Computed surface energy and band gap for a set of films that contain cadmium

Below are 12 films that contain cadmium. For each one, VASP 6.6.1 calculations at the PBEsol level give the surface energy and band gap shown.

| crystal | crystal structure | film | surface energy (J/m²) | band gap (eV) |
|---|---|---|---|---|
| Mn2CdSi(110) | P4/mmm | 3.9 Å | 1.513 | 0.0 |
| Mg2Zn3CdO6(10-10) | P31m | 9.9 Å | 1.191 | 1.6 |
| MgZnCdO3(010) | Cm | 10.0 Å | 1.053 | 1.3 |
| Cd3Pd(111) | Cu3Au type | 9.6 Å | 0.779 | 0.0 |
| Mg3Cd2O5(010) | Immm | 6.7 Å | 0.754 | 1.7 |
| CdAgSb(110) | half-Heusler | 9.3 Å | 0.591 | 0.0 |
| Cd3Se2S(11-20) | P-3m1 | 7.9 Å | 0.540 | 0.6 |
| Mg2ZnCdS4(11-20) | R-3m | 3.7 Å | 0.395 | 2.7 |
| CdSe(001) | rock salt | 17.0 Å | 0.300 | 0.0 |
| Cd4Te2SeS(11-20) | R3m | 4.4 Å | 0.232 | 2.0 |
| Be3CdSeS3(11-20) | R3m | 9.0 Å | 0.223 | 1.7 |
| CrCdTe2(010) | R3m | 8.9 Å | 0.210 | 0.0 |

The surface energy and the band gap show no clear relation in this table. Of all entries, Mn2CdSi(110) shows the highest surface energy (1.513 J/m²) and CrCdTe2(010) the lowest (0.210 J/m²).